## Computed density, minimum optical phonon frequency, maximum zone-centre phonon frequency without LO shift and mean nearest-neighbour distance of crystals of two elements

Here are density, minimum optical phonon frequency, maximum zone-centre phonon frequency without LO shift and mean nearest-neighbour distance for 10 crystals of two elements. The calculations used PET-OMAD-S and were carried out in UPET.

```
crystal   structure  density (g/cm³)  min. optical phonon at Γ (cm⁻¹)  max. phonon at Γ, no LO shift (cm⁻¹)  mean nearest-neighbour distance (Å)
WB2          P6/mmm            13.08                           246.00                                 853.5                                 1.96
YZn5         P6/mmm             7.09                            78.86                                 248.8                                 2.63
TiPd3    Cu3Au type            10.54                           139.38                                 209.9                                 2.73
CuBr           Pa-3             6.15                            44.32                                 193.5                                 2.42
HfB2         P6/mmm            11.35                           417.55                                 764.0                                 2.04
Si5Sn2          R3m             3.80                            29.63                                 465.4                                 2.43
GaP            Pa-3             4.54                            84.91                                 363.4                                 2.33
CaBr2          Pnnm             3.46                            35.33                                 206.4                                 2.87
TiW4           I4/m            16.65                           145.93                                 280.5                                 2.72
BeS        wurtzite             2.40                           154.00                                 611.6                                 2.10
```

The mean nearest-neighbour distance ranges from 1.96 Å for WB2 to 2.87 Å for CaBr2. Crystals with a larger mean nearest-neighbour distance mostly have a lower maximum zone-centre phonon frequency without LO shift. TiW4 and CuBr are one exception to this. The mean nearest-neighbour distance of TiW4 is larger (2.72 Å against 2.42 Å). Its maximum zone-centre phonon frequency without LO shift is higher (280.5 cm⁻¹ against 193.5 cm⁻¹). CuBr and Si5Sn2 have nearly the same mean nearest-neighbour distance, 2.42 Å and 2.43 Å. Their maximum zone-centre phonon frequencies without LO shift differ clearly, at 193.5 cm⁻¹ and 465.4 cm⁻¹.